Entropy at 298 K, longitudinal speed of sound and heat capacity at 300 K of crystals of two elements

Each row of the table is one of 8 crystals of two elements. The columns give the entropy at 298 K, longitudinal speed of sound and heat capacity at 300 K from r2SCAN calculations. VASP was used for all of them.

```json
[
  {"crystal": "ScTi (Pmma)", "entropy at 298 K (J/(K·mol of atoms))": 31.7, "longitudinal speed of sound (km/s)": 5.78, "isobaric heat capacity at 300 K (J/(K·mol of atoms))": 24.4},
  {"crystal": "GeO2 (Pa-3)", "entropy at 298 K (J/(K·mol of atoms))": 13.2, "longitudinal speed of sound (km/s)": 8.76, "isobaric heat capacity at 300 K (J/(K·mol of atoms))": 17.1},
  {"crystal": "CaCl2 (fluorite)", "entropy at 298 K (J/(K·mol of atoms))": 35.1, "longitudinal speed of sound (km/s)": 5.08, "isobaric heat capacity at 300 K (J/(K·mol of atoms))": 24.8},
  {"crystal": "AlNi (Pmmn)", "entropy at 298 K (J/(K·mol of atoms))": 25.0, "longitudinal speed of sound (km/s)": 6.71, "isobaric heat capacity at 300 K (J/(K·mol of atoms))": 22.7},
  {"crystal": "MgO (rock salt)", "entropy at 298 K (J/(K·mol of atoms))": 13.0, "longitudinal speed of sound (km/s)": 9.90, "isobaric heat capacity at 300 K (J/(K·mol of atoms))": 18.4},
  {"crystal": "CoSi (P2_13)", "entropy at 298 K (J/(K·mol of atoms))": 19.8, "longitudinal speed of sound (km/s)": 7.87, "isobaric heat capacity at 300 K (J/(K·mol of atoms))": 21.3},
  {"crystal": "NiGe2 (fluorite)", "entropy at 298 K (J/(K·mol of atoms))": 33.0, "longitudinal speed of sound (km/s)": 4.82, "isobaric heat capacity at 300 K (J/(K·mol of atoms))": 24.4},
  {"crystal": "VMo3 (Fm-3m)", "entropy at 298 K (J/(K·mol of atoms))": 26.4, "longitudinal speed of sound (km/s)": 6.55, "isobaric heat capacity at 300 K (J/(K·mol of atoms))": 23.3}
]
```

The range of the longitudinal speed of sound runs from 4.82 km/s for NiGe2 to 9.90 km/s for MgO. A higher entropy at 298 K usually means a lower longitudinal speed of sound in this table. The link is a tendency, not an exact one. One exception is CaCl2 against NiGe2. CaCl2 has the higher entropy at 298 K (35.1 J/(K·mol of atoms) against 33.0 J/(K·mol of atoms)). Yet its longitudinal speed of sound is higher: 5.08 km/s against 4.82 km/s.